**Results for crystals that contain palladium: maximum atomic spin moment and degree of spin polarisation near the Fermi level**

I used FLEUR with WC to calculate the maximum atomic spin moment and degree of spin polarisation near the Fermi level for 14 crystals that contain palladium. The table gives the values I obtained. For the geometry of each crystal I used structures relaxed earlier with PBEsol. I added the mean atomic mass for comparison. It is taken from the formula and is not an output of the calculations.

```
crystal      structure  max. spin moment of an atom (μB)  mean atomic mass (u)  degree of spin polarisation (%)
Eu2AlPd2          Fdd2                              6.69                108.75                             66.6
MnPd         CsCl type                              3.85                 80.68                             41.7
MnFe2Pd5Pt2       P4mm                              3.65                108.89                             25.4
MnCo2Pd5          Cmmm                              3.55                 88.11                             55.3
MnFeNiPd          Pmm2                              3.34                 68.97                             44.2
MnFeCo3Pd3        R-3m                              3.23                 75.86                             49.3
FePd         CsCl type                              3.02                 81.13                             83.3
FeCoPd            Imm2                              2.77                 73.73                             73.2
Zr2FePd3          R-3m                              2.46                 92.93                             35.8
Co3Pd             Imm2                              1.78                 70.80                             68.2
CoPd3Ge2          Amm2                              1.45                 87.24                             51.0
CoPdB             Fmmm                              0.96                 58.72                             45.4
CoPd4PtSi3          Pm                              0.84                 84.88                             38.6
PdRuSi           P-62m                              0.19                 78.52                              8.1
```

Comparing the maximum atomic spin moment with the degree of spin polarisation near the Fermi level, I did not see a consistent pattern in these crystals.

Whether all of these crystals can be made is not something calculations of this kind can show, and some are known only on paper.